# Crystals that contain silver: transverse speed of sound and shear modulus

The values in the table come from MACE-MPA-0+D3(BJ) calculations in MACE and give the transverse speed of sound and shear modulus of 7 crystals that contain silver.

```
crystal             transverse speed of sound (km/s)  shear modulus (GPa)
LiAgCl2 (P4/mmm)                               1.777                12.48
Mg2AlAgSe4 (I-42m)                             1.957                15.82
AgH (wurtzite)                                 1.799                26.71
ZnAg2SiSO3 (Pc)                                1.756                17.19
NaAl2AgSe4 (I-4)                               1.418                 8.41
CuAgS (Cmcm)                                   1.258                 9.93
Ca3Ag3AsP2 (P-6)                               2.822                43.09
```

The transverse speed of sound is highest for Ca3Ag3AsP2, at 2.822 km/s, and lowest for CuAgS, at 1.258 km/s. On the whole, the shear modulus rises with the transverse speed of sound, with some exceptions. The tendency does not hold for LiAgCl2 and ZnAg2SiSO3. With 1.777 km/s against 1.756 km/s, LiAgCl2 has the higher transverse speed of sound, yet its shear modulus is lower: 12.48 GPa against 17.19 GPa. With 1.777 km/s and 1.799 km/s, the transverse speed of sound of LiAgCl2 and AgH is almost equal, while the shear modulus is 12.48 GPa for LiAgCl2 and 26.71 GPa for AgH.